### Table of crystals of space group P-4m2 with mean nearest-neighbour distance and elastic constant C33

For 17 crystals of space group P-4m2 I ran PBE calculations in VASP 6.6.1. The table gives the resulting mean nearest-neighbour distance and elastic constant C33.

| crystal | mean nearest-neighbour distance (Å) | C33 (GPa) |
|---|---|---|
| SiGeC6 | 1.7113 | 629 |
| InBN2 | 1.7923 | 404 |
| TaSiC2 | 1.9773 | 326 |
| Ga2AsN | 2.1664 | 133 |
| ZnBeS2 | 2.1936 | 127 |
| AlBAs2 | 2.2373 | 179 |
| In2AsN | 2.3600 | 93 |
| Li2CuS2 | 2.3710 | 57 |
| GaInP2 | 2.4493 | 105 |
| Si3Sn | 2.4537 | 118 |
| Mg2SeS | 2.5074 | 63 |
| SiGe2Sn | 2.5146 | 97 |
| AlGaIn2As4 | 2.5468 | 82 |
| GaInAs2 | 2.5540 | 83 |
| ZnHgTeS | 2.5645 | 63 |
| CdHgS2 | 2.5773 | 64 |
| Al3Sb2As | 2.6067 | 83 |

A higher elastic constant C33 tends to go with a smaller mean nearest-neighbour distance, though not in every case. GaInAs2 and Li2CuS2 go against this. GaInAs2 has the higher elastic constant C33 (83 GPa against 57 GPa), yet its mean nearest-neighbour distance is larger: 2.5540 Å against 2.3710 Å. I see one more departure in Al3Sb2As and Mg2SeS. Although Al3Sb2As has the higher elastic constant C33 at 83 GPa (Mg2SeS: 63 GPa), the mean nearest-neighbour distance of Al3Sb2As is larger, at 2.6067 Å compared with 2.5074 Å for Mg2SeS. Averaged over the 4 crystals that contain silicon, the elastic constant C33 is 292 GPa. For the others it is 118 GPa. Of all entries, SiGeC6 has the highest elastic constant C33 (629 GPa) and Li2CuS2 the lowest (57 GPa).